## Longitudinal speed of sound, density and elastic constant C33 for a set of crystals of space group R-3

The table below lists 17 crystals of space group R-3 with their longitudinal speed of sound, density and elastic constant C33, all calculated with PET-OMAD-S in UPET.

| crystal | longitudinal speed of sound (km/s) | density (g/cm³) | C33 (GPa) |
|---|---|---|---|
| CdPdF6 | 3.145 | 5.0 | 63.7 |
| AlInSe3 | 4.362 | 5.5 | 110.8 |
| Sn | 3.194 | 6.5 | 64.5 |
| CuAu5Sn6 | 3.250 | 11.2 | 153.9 |
| CuAg3Au2Sn6 | 3.271 | 9.5 | 123.7 |
| Si | 7.217 | 2.6 | 166.0 |
| NaNbO3 | 5.556 | 4.2 | 91.9 |
| NaSbO3 | 5.021 | 4.8 | 85.4 |
| TiNbAl10 | 7.150 | 3.6 | 213.4 |
| CaSnB2O6 | 6.947 | 4.2 | 143.2 |
| ZrCdO3 | 5.666 | 6.4 | 172.2 |
| Li2NbSbO6 | 7.055 | 5.1 | 247.8 |
| MgTiS3 | 6.291 | 3.0 | 113.5 |
| Li2TaNbSe6 | 3.880 | 6.1 | 104.8 |
| CaTiO3 | 7.700 | 3.8 | 197.9 |
| Ge | 4.262 | 5.9 | 92.9 |
| LiW6Se8 | 3.037 | 9.7 | 132.4 |

- There is a tendency for a higher longitudinal speed of sound to come with a lower density, with some exceptions.
- One exception is ZrCdO3 compared with CdPdF6: ZrCdO3 has the higher longitudinal speed of sound of the two (5.666 km/s against 3.145 km/s), yet its density is higher (6.4 g/cm³ against 5.0 g/cm³).
- The highest density in the table belongs to CuAu5Sn6 (11.2 g/cm³), and the lowest to Si (2.6 g/cm³).
- If we take only the 4 crystals that contain tin, the mean density is 7.8 g/cm³. For the rest it is 5.1 g/cm³.